This page collects calculated energy above the bulk, layer spacing and mean nearest-neighbour distance for 9 sheets that contain chlorine. The calculations used PET-OMat-S+D3(BJ) in UPET 0.3.1.

```
crystal,form,energy above the bulk (J/m²),layer spacing (Å),mean nearest-neighbour distance (Å)
CdCl2,3 layers,0.20,5.882,2.657
ZnCl2,4 layers,0.22,5.832,2.471
AlCl3,2 layers,0.19,5.875,2.330
ScCl3,4 layers,0.19,5.891,2.493
CuTe2Cl,2 layers,0.47,5.293,2.430
NiICl,3 layers,0.36,5.901,2.525
ZrCl2,5 layers,0.33,6.454,2.597
MgCl2,2 layers,0.21,5.853,2.504
YCl3,2 layers,0.16,5.981,2.642
```

Crystals with a larger layer spacing mostly have a larger mean nearest-neighbour distance as well. AlCl3 and ZnCl2 go against this tendency. AlCl3 has the larger layer spacing (5.875 Å against 5.832 Å), but its mean nearest-neighbour distance is smaller (2.330 Å against 2.471 Å). ZrCl2 has the largest layer spacing here (6.454 Å). CuTe2Cl has the smallest (5.293 Å).